# Calculated elastic constant C11, mean nearest-neighbour distance and elastic constant C12 of crystals that contain nickel

Here we collect 9 crystals that contain nickel. For each one the table gives the elastic constant C11, mean nearest-neighbour distance and elastic constant C12, calculated with PET-OMat-S using UPET.

```
crystal      structure  C11 (GPa)  mean nearest-neighbour distance (Å)  C12 (GPa)
AlNi2W         Heusler     227.32                               2.5572      201.8
CoNi4Si10         I4/m     195.51                               2.3288      113.7
Fe4Ni             I4/m     242.78                               2.4626       83.0
Co3Ni3Ru2        P-4m2     240.01                               2.5406      129.1
Ni2HgSi         P4/mmm     209.82                               2.4952      124.4
NiMo            P4/nmm     264.80                               2.5596      225.3
AlInNi2Cu2        P3m1     146.11                               2.5212       92.1
Mn2CoNi12Pt     I4/mmm     333.59                               2.4985       78.9
NiRuGe2        Heusler     142.09                               2.6142      157.3
```

Crystals with a larger mean nearest-neighbour distance tend to have a higher elastic constant C12 as well, though not in every case. Not every pair follows this. For Mn2CoNi12Pt the mean nearest-neighbour distance is 2.4985 Å and the elastic constant C12 is 78.9 GPa. For CoNi4Si10 they are 2.3288 Å and 113.7 GPa. So the larger mean nearest-neighbour distance here comes with the lower elastic constant C12. A further counterexample: AlInNi2Cu2 has a larger mean nearest-neighbour distance than Ni2HgSi (2.5212 Å and 2.4952 Å), yet the elastic constant C12 of AlInNi2Cu2 is lower, at 92.1 GPa against 124.4 GPa for Ni2HgSi. The elastic constant C12 ranges from 78.9 GPa for Mn2CoNi12Pt up to 225.3 GPa for NiMo.